Worked example: substitution energy and gap between filled and empty levels of gallium-doped crystals that contain phosphorus

The table lists the substitution energy and gap between filled and empty levels of 10 gallium-doped crystals that contain phosphorus. All values were calculated with PBEsol in VASP 6.6.1.

| crystal | crystal structure | defect | substitution energy (eV) | gap between filled and empty levels (eV) |
|---|---|---|---|---|
| Cd2AsP3 | C2 | Ga-doped, cell of 24 atoms | 0.361 | 0.00 |
| B2PN | R3m | Ga-doped, cell of 52 atoms | 4.353 | 0.00 |
| ZnSiAsP | Cc | Ga-doped, cell of 32 atoms | 0.401 | 0.00 |
| AlIn5AsP5 | P3m1 | Ga-doped, cell of 48 atoms | 0.412 | 0.39 |
| Al2In5P7 | R3m | Ga-doped, cell of 42 atoms | 0.404 | 0.98 |
| Al4As3P | R3m | Ga-doped, +3% biaxial strain in the (0001) plane, cell of 32 atoms | 0.366 | 1.03 |
| Al5In3P8 | Cm | Ga-doped, cell of 32 atoms | 0.386 | 1.38 |
| AlP | zinc blende | Ga-doped, cell of 32 atoms | 0.363 | 1.45 |
| AlInP2 | P-4m2 | Ga-doped, cell of 32 atoms | 0.400 | 1.50 |
| AlPO4 | I-4 | Ga-doped, cell of 30 atoms | 3.155 | 5.48 |

Now group the crystals. Those that contain aluminium number 7. Their gap between filled and empty levels averages 1.74 eV, against 0.00 eV for the others. In this table, knowing the substitution energy does not tell us much about the gap between filled and empty levels.